### Calculated band gaps of crystals that contain zinc

Listed below are 15 crystals that contain zinc together with their band gaps, as calculated with LAK in VASP 6.6.1. Before these calculations, all structures were relaxed with PBEsol. Only the mean atomic mass is not a calculated quantity here. It is determined by the chemical formula.

| crystal | structure | band gap (eV) | mean atomic mass (u) |
|---|---|---|---|
| ZnAl4CdO8 | F-43m | 4.15 | 29.55 |
| ZnAl3GaCdO8 | R3m | 3.75 | 32.60 |
| MgZn2Be2O5 | Cm | 3.17 | 25.31 |
| ZnSe | wurtzite | 2.47 | 72.18 |
| MgZn2Te3 | Imm2 | 2.44 | 89.64 |
| MgZn3O4 | Cm | 2.02 | 35.56 |
| Zn4TeSeS2 | P-4m2 | 1.97 | 66.53 |
| Zn4HgSe2S3 | R3m | 1.67 | 71.62 |
| ZnCd3Te4 | P-43m | 1.57 | 114.13 |
| SrZn2N2 | P-3m1 | 1.32 | 49.28 |
| ZnCu2GeSe4 | I-42m | 0.37 | 72.62 |
| ZnPtAs2 | R3m | 0.00 | 102.58 |
| TiZn2Pd | Heusler | 0.00 | 71.26 |
| ZnHg4Se5 | R3m | 0.00 | 126.26 |
| ZnPdPb8 | C222 | 0.00 | 182.94 |

Crystals with a higher mean atomic mass mostly show a smaller band gap, even if a few do not follow this pattern. The tendency breaks down for MgZn2Te3 and SrZn2N2: MgZn2Te3 has the higher mean atomic mass of the two (89.64 u against 49.28 u), yet its band gap (2.44 eV) is larger than that of SrZn2N2 (1.32 eV). For the 4 crystals that contain oxygen, the band gap averages 3.27 eV. The other crystals in the table average 1.07 eV. Although ZnSe and TiZn2Pd share nearly the same mean atomic mass (72.18 u versus 71.26 u), they differ clearly in band gap, at 2.47 eV and 0.00 eV.